Below are surface energy, work function and density of states near the Fermi level for 10 films with (001) faces, as obtained from calculations with PBE in Quantum ESPRESSO.

| crystal | crystal structure | film | surface energy (J/m²) | work function (eV) | DOS within 0.2 eV of the Fermi level (states/eV per atom) |
|---|---|---|---|---|---|
| Pd(001) | fcc | 13.8 Å | 1.5 | 5.112 | 2.264 |
| Cu2Rh(001) | I4/mmm | 21.8 Å | 1.6 | 4.548 | 1.137 |
| Mo(001) | bcc | 15.8 Å | 3.3 | 3.842 | 0.873 |
| TiAl4(001) | Immm | 21.1 Å | 1.3 | 4.644 | 0.774 |
| WSiGe(001) | Cmcm | 7.0 Å | 1.9 | 4.342 | 0.614 |
| NiCu2Sn(001) | Cmcm | 8.6 Å | 1.0 | 4.572 | 0.503 |
| Al5Cd(001) | P2/m | 21.6 Å | 0.8 | 4.047 | 0.439 |
| Cr3Se4(001) | C2/m | 11.4 Å | 1.0 | 4.853 | 0.404 |
| Au(001) | fcc | 14.6 Å | 0.9 | 5.135 | 0.266 |
| PdSe2(001) | Pa-3 | 6.3 Å | 0.2 | 5.116 | 0.242 |

The surface energy ranges from 0.2 J/m² for PdSe2(001) to 3.3 J/m² for Mo(001). Where the density of states near the Fermi level is higher, the surface energy is usually higher too. Compared with Mo(001), Pd(001) has a higher density of states near the Fermi level (2.264 states/eV per atom against 0.873 states/eV per atom) but a lower surface energy (1.5 J/m² against 3.3 J/m²), contrary to the tendency.